## Calculated minimum optical phonon frequency, maximum zone-centre phonon frequency without LO shift and minimum direct gap of crystals of space group P-31m that contain oxygen

For 12 crystals of space group P-31m that contain oxygen, the table shows the minimum optical phonon frequency, maximum zone-centre phonon frequency without LO shift and minimum direct gap. These were obtained from PBEsol calculations in VASP 6.6.1.

| crystal | min. optical phonon at Γ (cm⁻¹) | max. phonon at Γ, no LO shift (cm⁻¹) | minimum direct gap (eV) |
|---|---|---|---|
| Al2MoO6 | 255.7 | 830.5 | 2.2 |
| ZrGe2O6 | 173.4 | 744.9 | 3.7 |
| CaSb2O6 | 136.6 | 647.7 | 3.1 |
| SnSb2O6 | 79.2 | 630.9 | 1.4 |
| PbSb2O6 | 76.0 | 640.2 | 2.3 |
| BaCaSb4O12 | 63.5 | 674.5 | 3.0 |
| GeSb2O6 | 56.3 | 634.0 | 1.9 |
| In2MoO6 | 53.4 | 783.4 | 2.1 |
| CaTa2O6 | 14.0 | 746.5 | 4.2 |
| Nb2PbO6 | −94.4 | 725.4 | 2.4 |
| La2MoO6 | −106.7 | 763.2 | 1.7 |
| CrIn2O6 | −133.6 | 736.3 | 0.6 |

In this table, the maximum zone-centre phonon frequency without LO shift and the minimum optical phonon frequency show no clear relation. Compare ZrGe2O6 with CaTa2O6. Their values of maximum zone-centre phonon frequency without LO shift are close, at 744.9 cm⁻¹ and 746.5 cm⁻¹. Their values of minimum optical phonon frequency are not: 173.4 cm⁻¹ and 14.0 cm⁻¹.

Among the crystals, 5 contain antimony. Their mean maximum zone-centre phonon frequency without LO shift is 645.5 cm⁻¹, against 761.5 cm⁻¹ for the rest. Consider GeSb2O6 634.0 cm⁻¹, SnSb2O6 630.9 cm⁻¹, PbSb2O6 640.2 cm⁻¹. Only one element changes, going down its group. The maximum zone-centre phonon frequency without LO shift shows no steady trend. Imaginary phonon frequencies are written here with a negative sign. Their presence means that this form of the structure is not stable.